## Band gap and density for a set of crystals of space group Fm-3m

The table below lists the band gap and density of 8 crystals of space group Fm-3m, calculated with PBEsol in SIESTA.

| crystal | band gap (eV) | density (g/cm³) |
|---|---|---|
| Cs2CuAsI6 | 0.0 | 5.210 |
| Au7Pd | 0.0 | 18.252 |
| Cu7Au | 0.0 | 10.979 |
| AlCu3 | 0.0 | 7.502 |
| Au7Sn | 0.0 | 17.419 |
| Cs2CuAsBr6 | 0.2 | 4.889 |
| K2SiF6 | 7.6 | 2.913 |
| Cs2CuAsCl6 | 0.5 | 3.989 |

The density ranges from 2.913 g/cm³ for K2SiF6 to 18.252 g/cm³ for Au7Pd. The band gap and the density mostly move in opposite directions here: when the band gap is larger, the density tends to be lower. On average, the density is 15.550 g/cm³ for the 3 crystals that contain gold and 4.901 g/cm³ for the remaining ones. The density rises steadily along the series Cs2CuAsCl6 3.989 g/cm³, Cs2CuAsBr6 4.889 g/cm³, Cs2CuAsI6 5.210 g/cm³, in which one element descends its group of the periodic table. With PBEsol, the calculated band gaps tend to come out smaller than the measured values.